Calculations with PET-MAD-S 1.6 in UPET give the elastic constant C12, elastic constant C13 and formation energy of the 9 crystals of space group P3m1 listed here.

```
crystal    C12 (GPa)  C13 (GPa)  formation energy (eV/atom)
CdPbTeS         26.8       17.6                       -0.49
Al3Cu4Ag3       83.9       71.5                        0.01
CdHgSeS         44.8       37.7                       -0.52
GeSn2Pb         29.8       25.6                        0.12
Ge7Sn           36.9       26.5                        0.04
ZnPbSe2         25.5       14.6                       -0.61
Si3Ge4Pb        39.6       35.0                        0.14
Zr3WMo2N6      153.5      212.3                       -0.93
ScAl2BSb4       22.6       37.7                       -0.01
```

Knowing the formation energy of a crystal in this table says little about its elastic constant C13. The highest formation energy in the table belongs to Si3Ge4Pb (0.14 eV/atom), the lowest to Zr3WMo2N6 (-0.93 eV/atom). Whether every one of these crystals can actually be made is not something these calculations reveal. Some are known only on paper.